Below are 14 point defects in crystals that contain arsenic. The change in volume per atom and distance to the site's neighbours in the table come from r2SCAN calculations run in GPAW 26.7.0.

```
crystal    crystal structure                                           defect  change in volume (%)  mean distance to neighbours (Å)
NaCuAs              P6_3/mmc                       Ti-doped, cell of 24 atoms                  -7.2                           2.9409
In6SbAs5                P3m1                                         16.7% Cd                  -0.6                           2.6570
ZnSnAsP                 Pmm2                                           25% Si                  -0.5                           2.4839
ZnSnAs2                I-42d                                          12.5% S                   0.4                           2.5459
GaAs                   I-4m2  12.5% Si, −2% biaxial strain in the (001) plane                   0.5                           2.4339
InAs                   I-4m2    25% Cd, −3% biaxial strain in the (001) plane                   0.5                           2.6200
Hf2SiAs3               P-4m2                                           25% Zr                   0.6                           2.8153
Ga3SbAs2                P3m1                       Te-doped, cell of 36 atoms                   0.9                           2.7044
Al3As2P                   Cm                       Mg-doped, cell of 36 atoms                   0.9                           2.5390
Al6As5P                   Pm                       Mg-doped, cell of 24 atoms                   1.4                           2.5423
In5As4P                  R3m                       Sb-doped, cell of 30 atoms                   1.4                           2.7710
Al3Ga2As5                R3m                       Sn-doped, cell of 30 atoms                   2.4                           2.6517
Al4As3P                 Pmm2                                         6.25% Pb                   2.5                           2.7519
AlInAsP                  R3m                       Pb-doped, cell of 28 atoms                   3.0                           2.7658
```

Of all entries, Pb-doped AlInAsP has the largest change in volume per atom (3.0 %), while the change in volume per atom of Ti-doped NaCuAs is smallest (-7.2 %). For this set, knowing the change in volume per atom tells you little about the distance to the site's neighbours. The mean change in volume per atom is 2.0 % among the 5 crystals that contain aluminium and -0.4 % among the others.